The values of density of states near the Fermi level and Fermi velocity below were calculated, not measured. They cover 9 crystals of space group R3m and were obtained with PBEsol in Quantum ESPRESSO.

```
crystal   DOS within 0.2 eV of the Fermi level (states/eV per atom)  mean Fermi velocity (×10⁵ m/s)
Fe2AsCl                                                         0.6                           1.303
MnNi2Pd                                                         1.7                           2.042
TiVC                                                            0.8                           2.773
CrCdTeSe                                                        0.5                           3.065
Cu2PtRh                                                         1.1                           3.369
AlNiCu2                                                         0.4                           5.357
ZnCdTeSe                                                        0.3                           5.392
SrHfBiSb                                                        0.2                           6.096
AlCu2Ag                                                         0.3                           8.298
```

MnNi2Pd has the highest density of states near the Fermi level in the table, at 1.7 states/eV per atom. SrHfBiSb has the lowest, at 0.2 states/eV per atom. On the whole, the density of states near the Fermi level drops as the Fermi velocity rises. The tendency does not hold for Cu2PtRh and Fe2AsCl. Cu2PtRh has a higher Fermi velocity (3.369 ×10⁵ m/s vs. 1.303 ×10⁵ m/s). Its density of states near the Fermi level is nonetheless higher (1.1 states/eV per atom vs. 0.6 states/eV per atom).

Whether all of these crystals can be made is not shown by the calculations. Some exist only on paper.